VASP calculations with PBEsol gave the distance to the site's neighbours and gap between filled and empty levels of the 7 nitrogen-doped crystals that contain phosphorus tabulated below.

```
crystal    crystal structure                     defect  mean distance to neighbours (Å)  gap between filled and empty levels (eV)
Al2AsP                 P-4m2  N-doped, cell of 32 atoms                            1.992                                     0.930
GaAlP2                  P3m1  N-doped, cell of 36 atoms                            2.037                                     0.918
Al4As3P                 Amm2  N-doped, cell of 32 atoms                            2.011                                     0.794
In4AsP3                P-43m  N-doped, cell of 32 atoms                            2.223                                     0.063
Ga3As2P                 P3m1  N-doped, cell of 36 atoms                            2.060                                     0.000
AlGa2SbP2               P3m1  N-doped, cell of 24 atoms                            2.067                                     0.000
AlGa2As2P                 Pm  N-doped, cell of 24 atoms                            2.064                                     0.000
```

Where the gap between filled and empty levels is larger, the distance to the site's neighbours is mostly smaller. N-doped In4AsP3 and N-doped Ga3As2P run against the tendency. N-doped In4AsP3 has the larger gap between filled and empty levels, 0.063 eV against 0.000 eV, yet the larger distance to the site's neighbours, 2.223 Å against 2.060 Å.